The table lists band gap and Young's modulus for 6 crystals of space group Immm, calculated with PBE in VASP.

\begin{tabular}{lrr}
\hline
crystal & band gap (eV) & Young's modulus (GPa) \\
\hline
Mg3Zn2O5 & 2.5 & 221.12 \\
Mg6SiGe2 & 0.2 & 102.86 \\
Sc3In2N5 & 1.1 & 279.32 \\
Pt2Os & 0.0 & 340.08 \\
TiSiSn2O8 & 1.7 & 263.81 \\
LiC & 3.3 & 69.74 \\
\hline
\end{tabular}

In most cases, the band gap decreases as the Young's modulus increases. An exception: the Young's modulus of TiSiSn2O8 is higher than that of Mg6SiGe2 (263.81 GPa against 102.86 GPa), whereas its band gap is larger (1.7 eV against 0.2 eV). The largest band gap is found for LiC and the smallest band gap for Pt2Os, at 3.3 eV and 0.0 eV.